## Crystals of two elements and their computed density and minimum direct gap

The density and minimum direct gap shown in the table for 11 crystals of two elements are not measured but computed, using AM05 as implemented in Quantum ESPRESSO.

| crystal | density (g/cm³) | minimum direct gap (eV) |
|---|---|---|
| CdSe (wurtzite) | 5.599 | 0.6 |
| RuP2 (Pnnm) | 6.355 | 1.0 |
| SnC (wurtzite) | 6.816 | 1.0 |
| WO3 (ReO3 type) | 6.946 | 1.6 |
| TiO2 (fluorite) | 4.870 | 1.9 |
| LiO (P6_3/mmc) | 2.331 | 2.1 |
| CaS (rock salt) | 2.650 | 3.1 |
| MgS (wurtzite) | 2.058 | 3.4 |
| CsI (CsCl type) | 4.389 | 3.9 |
| SiO2 (Fd-3m) | 1.936 | 5.6 |
| BN (zinc blende) | 3.523 | 8.9 |

Of all the crystals in the table, WO3 has the highest density, at 6.946 g/cm³, whereas SiO2 has the lowest density, at 1.936 g/cm³. If we order the crystals by minimum direct gap, we see that those with a larger minimum direct gap mostly have a lower density, though not in every case. Compare WO3 with CdSe: WO3 has the larger minimum direct gap, 1.6 eV against 0.6 eV, while its density of 6.946 g/cm³ is higher than the 5.599 g/cm³ of CdSe. Likewise, CsI has a larger minimum direct gap than LiO, at 3.9 eV compared with 2.1 eV, and yet the density of CsI (4.389 g/cm³) is higher than that of LiO (2.331 g/cm³).